Crystals that contain hafnium compared by density and volume per atom

For 17 crystals that contain hafnium, the table gives density and volume per atom as calculated with PBE in VASP 6.6.1. Unlike the other columns, the mean atomic mass comes from the formula, not from the calculations.

```
crystal	structure	mean atomic mass (u)	density (g/cm³)	volume per atom (Å³)
HfRe2	P6/mmm	183.6	15.62	19.52
Hf4Ta	Pmmm	179.0	11.87	25.05
HfPb3I3	Pm-3m	168.7	7.27	38.55
Hf2SnTe2	I4/mmm	146.2	8.72	27.83
Hf3H	P6_322	134.1	12.92	17.24
Hf5C3	P3m1	116.1	9.39	20.53
BaHf3H2	P4/mmm	112.5	9.43	19.81
HfPdSe2	P4/mmm	110.7	8.98	20.47
CaHf3O2	P6/mmm	101.3	10.06	16.71
ZrHfSe4	I-42m	97.6	4.90	33.07
HfB	Immm	94.7	10.63	14.78
HfO2	Pca2_1	70.2	10.37	11.24
Hf3H4C2	P-6	62.6	9.99	10.41
HfCl2F2	Cmmm	57.5	4.11	23.25
HfNb2O5	P4/mmm	55.5	8.95	10.30
HfC3	P6_3/mmc	53.6	8.07	11.03
HfC5	Immm	39.8	4.83	13.66
```

Of the crystals in the table, HfPb3I3 has the largest volume per atom, 38.55 Å³, and HfNb2O5 the smallest volume per atom, 10.30 Å³. As a rule, a larger volume per atom goes with a higher mean atomic mass in this table. ZrHfSe4 runs against this: its volume per atom is larger than that of HfRe2 (33.07 Å³ against 19.52 Å³), yet its mean atomic mass, 97.6 u, is lower than the 183.6 u of HfRe2. In HfCl2F2 versus Hf3H the tendency breaks down too. Although HfCl2F2 has the larger volume per atom, at 23.25 Å³ against 17.24 Å³, the mean atomic mass of HfCl2F2 (57.5 u) is lower than that of Hf3H (134.1 u). For the 3 crystals that contain oxygen, the mean volume per atom comes to 12.75 Å³. The other crystals give a mean of 21.09 Å³. With a volume per atom of 19.52 Å³ and 19.81 Å³, HfRe2 and BaHf3H2 are close, but their mean atomic mass differs clearly, 183.6 u against 112.5 u.

Keep in mind that volumes from PBE are usually slightly too large, so the densities are slightly too low.